Computed values for crystals that contain oxygen: maximum atomic spin moments

The following data cover 14 crystals that contain oxygen. Their maximum atomic spin moments were calculated with HSE06, using VASP. Before these calculations, the crystal structures were relaxed with r2SCAN. Unlike the other values, the mean atomic mass is fixed by the formula and was not calculated.

```
crystal     structure  max. spin moment of an atom (μB)  mean atomic mass (u)
MnH4Br2O2        C2/m                             4.585                    28
MnO         rock salt                             4.584                    35
TaFePb2O6      P4/mmm                             4.259                    75
Ca2TaFeO6      P4/mmm                             4.256                    41
Sr2TaFeO6      P4/mmm                             4.252                    51
Ba2TaFeO6      P4/mmm                             4.236                    61
LaCrTeO6        P-31c                             2.849                    46
NiWO4            P2/c                             1.729                    51
La2NiO4        I4/mmm                             1.716                    57
Sr2ZrRuO6      P4/mmm                             1.542                    46
BaCaRu2O6       I-42m                             1.418                    48
VO2          I4_1/amd                             1.027                    28
ZnCuO2         P4/mmm                             0.782                    40
MgCd3Cu2O6       P31m                             0.767                    49
```

In this table the mean atomic mass and the maximum atomic spin moment show no clear relation.